Listed below are 15 crystals of space group Imm2 with their band gaps, as calculated with LDA in Quantum ESPRESSO 7.5. The crystal structures had been relaxed beforehand with r2SCAN. The mean atomic mass came from the formula alone and needed no calculation.

```
crystal    mean atomic mass (u)  band gap (eV)
Hg5SeS4                  121.02           0.00
GaIn2Sb3                 110.77           0.00
Zr2NbCN2                  52.56           0.00
GaIn2As3                  87.35           0.00
GaInBAs3                  70.02           0.00
Cd3Te2Se                 111.90           0.24
GaInBP3                   48.05           0.32
MgCd2Te2S                 89.40           0.80
GaInBN3                   39.56           1.06
As3N5                     36.85           1.16
MgCd2S3                   57.55           1.46
MgZn2Se2S                 57.51           1.54
NaNO2                     17.25           2.29
GaB2N3                    22.23           2.86
BaSrZr2O6                 50.34           3.41
```

Crystals with a larger band gap tended to have a lower mean atomic mass. Not every crystal followed this tendency. MgCd2Te2S, with a band gap of 0.80 eV, had a larger band gap than Zr2NbCN2 (0.00 eV), yet its mean atomic mass of 89.40 u was higher than the 52.56 u of Zr2NbCN2.